Computed elastic constant C33 and maximum zone-centre phonon frequency without LO shift for crystals of space group I4/mmm that contain sulfur

The elastic constant C33 and maximum zone-centre phonon frequency without LO shift of 13 crystals of space group I4/mmm that contain sulfur are listed in the table below. All values were calculated with PET-OMAD-S in UPET.

```
crystal	C33 (GPa)	max. phonon at Γ, no LO shift (cm⁻¹)
Ba3Sc2S6	83.03	397.9
Ge3Te2S	158.35	156.7
Cd2SnS3	136.74	258.5
MgPb2SeS2	110.28	263.7
SnPb2SeS2	136.38	171.0
TlNi2S2	53.79	307.3
Ba3Lu2S6	75.54	349.3
ZnPb3Se2S2	118.91	173.9
Pb5SeS4	134.04	200.9
Ta2S5	53.50	527.6
Pb5Te4S	117.01	183.9
TlCu2S2	59.11	285.9
Nb2S5	50.73	498.8
```

The highest maximum zone-centre phonon frequency without LO shift in the table is found for Ta2S5 (527.6 cm⁻¹), and the lowest maximum zone-centre phonon frequency without LO shift for Ge3Te2S (156.7 cm⁻¹). Crystals with a higher elastic constant C33 tend to have a lower maximum zone-centre phonon frequency without LO shift. The tendency does not hold for Cd2SnS3 and ZnPb3Se2S2. With an elastic constant C33 of 136.74 GPa, Cd2SnS3 exceeds ZnPb3Se2S2 (118.91 GPa), but its maximum zone-centre phonon frequency without LO shift, 258.5 cm⁻¹, is higher than that of ZnPb3Se2S2, 173.9 cm⁻¹. When the table is divided into the 5 crystals that contain lead and the others, mean maximum zone-centre phonon frequencies without LO shift of 198.7 cm⁻¹ and 347.8 cm⁻¹ are found, respectively.